**Calculated volume per atom, maximum zone-centre phonon frequency without LO shift and shear modulus of crystals that contain chromium**

For 9 crystals that contain chromium we give the volume per atom, maximum zone-centre phonon frequency without LO shift and shear modulus. All values were computed with PET-OMat-S using UPET.

```json
[
  {"crystal": "Cr2WB3", "structure": "Amm2", "volume per atom (Å³)": 9.161, "max. phonon at Γ, no LO shift (cm⁻¹)": 856, "shear modulus (GPa)": 180.59},
  {"crystal": "Cr5W2N7", "structure": "P-6m2", "volume per atom (Å³)": 8.868, "max. phonon at Γ, no LO shift (cm⁻¹)": 614, "shear modulus (GPa)": 160.60},
  {"crystal": "Cr4C3N", "structure": "Pm-3m", "volume per atom (Å³)": 8.538, "max. phonon at Γ, no LO shift (cm⁻¹)": 553, "shear modulus (GPa)": 126.80},
  {"crystal": "Nb3CrN4", "structure": "R-3m", "volume per atom (Å³)": 10.434, "max. phonon at Γ, no LO shift (cm⁻¹)": 579, "shear modulus (GPa)": 98.46},
  {"crystal": "CrFe2", "structure": "Fmmm", "volume per atom (Å³)": 11.387, "max. phonon at Γ, no LO shift (cm⁻¹)": 280, "shear modulus (GPa)": 94.96},
  {"crystal": "Mn3CrGe4", "structure": "R3", "volume per atom (Å³)": 13.879, "max. phonon at Γ, no LO shift (cm⁻¹)": 300, "shear modulus (GPa)": 84.54},
  {"crystal": "Cr3Ru3P2", "structure": "Pm", "volume per atom (Å³)": 12.797, "max. phonon at Γ, no LO shift (cm⁻¹)": 426, "shear modulus (GPa)": 82.12},
  {"crystal": "CrPt5", "structure": "Cmmm", "volume per atom (Å³)": 15.069, "max. phonon at Γ, no LO shift (cm⁻¹)": 200, "shear modulus (GPa)": 78.51},
  {"crystal": "CrMoS6", "structure": "Fm-3m", "volume per atom (Å³)": 24.099, "max. phonon at Γ, no LO shift (cm⁻¹)": 457, "shear modulus (GPa)": 20.53}
]
```

The maximum zone-centre phonon frequency without LO shift and the shear modulus tend to rise together. Compare CrMoS6 with CrFe2: the maximum zone-centre phonon frequency without LO shift is 457 cm⁻¹ and 280 cm⁻¹ respectively, so CrMoS6 has the higher maximum zone-centre phonon frequency without LO shift, yet its shear modulus is lower (20.53 GPa against 94.96 GPa). The highest maximum zone-centre phonon frequency without LO shift belongs to Cr2WB3 (856 cm⁻¹) and the lowest to CrPt5 (200 cm⁻¹).